Computed density, minimum optical phonon frequency, volume per atom and maximum zone-centre phonon frequency without LO shift for crystals that contain zinc

Each of the 16 crystals that contain zinc in the table was calculated with Stillinger-Weber using LAMMPS 22 Jul 2025, and the columns give their density, minimum optical phonon frequency, volume per atom and maximum zone-centre phonon frequency without LO shift.

```
crystal              density (g/cm³)  min. optical phonon at Γ (cm⁻¹)  volume per atom (Å³)  max. phonon at Γ, no LO shift (cm⁻¹)
ZnHg3Se4 (Amm2)                7.639                               48                 26.71                                   299
Zn2Hg4Te3S3 (P3m1)             7.310                               22                 26.73                                   431
Zn3Cd4S7 (Imm2)                4.565                               58                 22.61                                   456
Zn5TeS4 (I-4m2)                4.463                               52                 21.68                                   457
Zn2Hg2Te2SeS (Pmm2)            6.859                               46                 27.18                                   415
Zn4Se3S (R3m)                  4.989                               57                 22.07                                   440
Zn5Cd5Te8S2 (Cm)               5.628                               33                 29.12                                   375
ZnCdSe2 (P-4m2)                5.551                              105                 25.11                                   315
ZnHg3Se2S2 (Cm)                7.315                               53                 25.23                                   395
ZnHg2Te3 (I-4m2)               7.389                               44                 31.81                                   258
Zn7Se6S (Imm2)                 5.107                               49                 22.38                                   435
ZnHg3Te4 (Cm)                  7.570                               40                 32.29                                   254
Zn2HgTe3 (P6_3mc)              6.579                               21                 30.04                                   271
Zn2CdHgTe4 (P3m1)              6.399                               32                 30.95                                   268
Zn6Te2Se3S (P3m1)              5.216                               36                 24.31                                   418
Zn5Te3Se2 (I-4m2)              5.509                               52                 26.15                                   310
```

The density and the volume per atom go roughly hand in hand: a higher density usually comes with a larger volume per atom. The trend does not hold for ZnHg3Se4 and Zn2CdHgTe4. With 7.639 g/cm³, ZnHg3Se4 has the higher density (against 6.399 g/cm³ for Zn2CdHgTe4), but its volume per atom is smaller: 26.71 Å³ against 30.95 Å³.

It is useful to keep in mind that density equals the mean atomic mass over the volume per atom. If the mass is given in u and the volume in Å³, a factor of 1.6605 converts the result to g/cm³. Taking the 8 crystals that contain mercury as one group and the rest as another, the mean density comes to 7.133 g/cm³ and 5.128 g/cm³.